## Table: minimum direct gap and volume per atom of crystals that contain copper

Runs in Quantum ESPRESSO with PBE gave the minimum direct gap and volume per atom of the 9 crystals that contain copper listed in the table. Mean atomic mass was not a result of the runs. It was worked out from each formula.

| crystal | structure | mean atomic mass (u) | minimum direct gap (eV) | volume per atom (Å³) |
|---|---|---|---|---|
| CaCu2O2 | I4_1/amd | 39.8 | 1.531 | 13.54 |
| Cu7AuO4 | C2/m | 58.8 | 0.397 | 13.80 |
| NaCuO | I4/mmm | 34.2 | 1.397 | 15.65 |
| BaGaCuF6 | P312 | 42.7 | 0.591 | 16.56 |
| AlCuSe2 | I-42d | 62.1 | 0.824 | 22.26 |
| LiCuBrCl | R3m | 46.5 | 1.378 | 22.36 |
| CuAgCl2 | R3m | 60.6 | 0.310 | 23.14 |
| GaCuTe2 | I-42d | 97.1 | 0.180 | 28.30 |
| CuAuI2 | P3m1 | 128.6 | 0.285 | 31.25 |

Of the crystals in the table, CuAuI2 had the largest volume per atom (31.25 Å³) and CaCu2O2 the smallest volume per atom (13.54 Å³). Crystals with a higher mean atomic mass mostly had a larger volume per atom as well. Against this tendency, the volume per atom of Cu7AuO4 (13.80 Å³) was smaller than that of BaGaCuF6 (16.56 Å³), even though Cu7AuO4 had the higher mean atomic mass (58.8 u against 42.7 u). For the 3 crystals that contain oxygen, the mean volume per atom came to 14.33 Å³. For the remaining crystals it came to 23.98 Å³.